Density and volume per atom of crystals that contain nitrogen

The density and volume per atom below were calculated for 9 crystals that contain nitrogen with PBEsol, using GPAW 26.7.0. Mean atomic mass is fixed by the formula and is not a result of the calculations.

| crystal | density (g/cm³) | mean atomic mass (u) | volume per atom (Å³) |
|---|---|---|---|
| ScZr2Hf2AlN2 (P3m1) | 8.0 | 79.9 | 16.7 |
| Ti2INF2 (Pmmm) | 5.0 | 45.8 | 15.3 |
| Al2PN (P3m1) | 2.7 | 24.7 | 15.0 |
| ZnSnN2 (P3m1) | 6.5 | 53.0 | 13.4 |
| Cd2HgC3N6 (C2/m) | 5.7 | 45.5 | 13.3 |
| Mg2BiSbN4 (I-4m2) | 7.3 | 54.4 | 12.3 |
| ZrHf3Ti2N6 (C2/m) | 10.2 | 67.2 | 10.9 |
| Hf3Ti2WN6 (C2/m) | 11.8 | 74.9 | 10.6 |
| TaVN2 (P-6) | 10.6 | 65.0 | 10.2 |

Of all entries, ScZr2Hf2AlN2 has the largest volume per atom (16.7 Å³) and TaVN2 the smallest volume per atom (10.2 Å³). On the whole, the volume per atom is smaller where the density is higher. ScZr2Hf2AlN2 and Cd2HgC3N6 are an exception. With 8.0 g/cm³ against 5.7 g/cm³, ScZr2Hf2AlN2 has the higher density, yet its volume per atom of 16.7 Å³ is larger than the 13.3 Å³ of Cd2HgC3N6. ScZr2Hf2AlN2 is denser than Cd2HgC3N6 despite its larger volume per atom, because its atoms are heavier on average (79.9 u against 45.5 u).